## Crystals of space group P-4m2: longitudinal speed of sound and formation energy

This page gathers longitudinal speed of sound and formation energy for 12 crystals of space group P-4m2. None of these numbers are measured. They come from PET-OMAD-S calculations run in UPET 0.3.1.

\begin{tabular}{lrr}
\hline
crystal & longitudinal speed of sound (km/s) & formation energy (eV/atom) \\
\hline
Hg2SeS & 3.0 & -0.190 \\
Cd4Te3Se & 3.2 & -0.417 \\
In3CuSb2Se2 & 3.5 & -0.202 \\
CdHgS2 & 3.6 & -0.408 \\
GaAlSb2 & 4.2 & -0.118 \\
Ta5Pt2W & 4.4 & -0.366 \\
Mg3HgS4 & 4.7 & -1.109 \\
Be4Te3Se & 4.9 & -0.441 \\
YGaN2 & 5.7 & -0.925 \\
TaNbC2 & 5.8 & -0.014 \\
LuMgAlC2 & 6.4 & 0.142 \\
Al2Ga3InN6 & 7.3 & -0.769 \\
\hline
\end{tabular}

The highest formation energy in the table belongs to LuMgAlC2 (0.142 eV/atom). The lowest formation energy belongs to Mg3HgS4 (−1.109 eV/atom). We do not see any clear link between formation energy and longitudinal speed of sound for these crystals. These results say nothing about whether each crystal can be made. A few of them exist only on paper.